Minimum direct gap and effective electron mass of crystals of three elements

GPAW calculations with GLLB-SC provided the minimum direct gap and effective electron mass of the 10 crystals of three elements in the table. Before these calculations, the structures had been relaxed with r2SCAN. Values of the mean atomic mass were not calculated but follow from the composition stated in the formula.

```
crystal   structure  minimum direct gap (eV)  electron mass (mₑ)  mean atomic mass (u)
GeC3O8           C2                     7.10                0.99                 19.72
CaP2C          R-3m                     1.64                0.89                 28.51
CaCN2          R-3m                     7.37                0.61                 20.03
Si2GeO6          C2                     8.35                0.58                 24.98
TiSn3S8        R-3m                     1.51                0.57                 55.04
Na2Si2O5       Ccc2                     8.83                0.57                 20.24
Ba3SeS2       P-3m1                     4.42                0.46                 92.51
InCuO2         R-3m                     2.01                0.43                 52.59
SiGe5N8          Pm                     4.20                0.29                 35.95
Zn4TeSe3      P-43m                     1.91                0.11                 78.25
```

Crystals with a higher mean atomic mass generally have a smaller effective electron mass. CaP2C and Na2Si2O5 are one exception. CaP2C has the higher mean atomic mass of the two, 28.51 u compared with 20.24 u, while its effective electron mass, 0.89 mₑ, is larger than that of Na2Si2O5, 0.57 mₑ. The largest and smallest values of the effective electron mass are those of GeC3O8 (0.99 mₑ) and Zn4TeSe3 (0.11 mₑ).